For 11 crystals of two elements, the table gives the density of states near the Fermi level, density, mean nearest-neighbour distance and minimum optical phonon frequency as calculated with r2SCAN in the unnamed plane-wave code.

| crystal | structure | DOS within 0.2 eV of the Fermi level (states/eV per atom) | density (g/cm³) | mean nearest-neighbour distance (Å) | min. optical phonon at Γ (cm⁻¹) |
|---|---|---|---|---|---|
| YB2 | P6/mmm | 0.3 | 5.037 | 2.175 | 351 |
| TiSi2 | Immm | 0.4 | 4.135 | 2.623 | 218 |
| TiMo3 | P2/m | 0.8 | 8.922 | 2.671 | 189 |
| CuS | P4_2/mmc | 0.4 | 4.449 | 2.286 | 130 |
| RuMo2 | I4/mmm | 1.1 | 10.705 | 2.668 | 101 |
| Ga4Ni | I4/mmm | 0.4 | 6.732 | 2.422 | 81 |
| Ge2C | P-3m1 | 0.1 | 5.675 | 2.024 | 70 |
| In2Ni | CdI2 type | 0.6 | 8.309 | 2.636 | 62 |
| ZrPb2 | Cmcm | 0.4 | 11.017 | 3.096 | 44 |
| Au3Pt2 | R-3m | 0.4 | 19.727 | 2.840 | 30 |
| Re3Ge | Pm-3n | 0.9 | 17.887 | 2.519 | -68 |

YB2 has the highest minimum optical phonon frequency in the table, 351 cm⁻¹, and Re3Ge the lowest, -68 cm⁻¹. On the whole, the minimum optical phonon frequency is lower where the density is higher.

The tendency does not hold for TiMo3 and Ge2C: TiMo3 has the higher density, 8.922 g/cm³ against 5.675 g/cm³, but a higher minimum optical phonon frequency, 189 cm⁻¹ against 70 cm⁻¹. Compare RuMo2 and In2Ni as well. The density of RuMo2 (10.705 g/cm³) is higher than that of In2Ni (8.309 g/cm³), while the minimum optical phonon frequency of RuMo2 is higher, with 101 cm⁻¹ against 62 cm⁻¹. When reading the phonon frequencies below, treat any negative value as an imaginary frequency. Such a frequency shows that the structure is not stable in this form.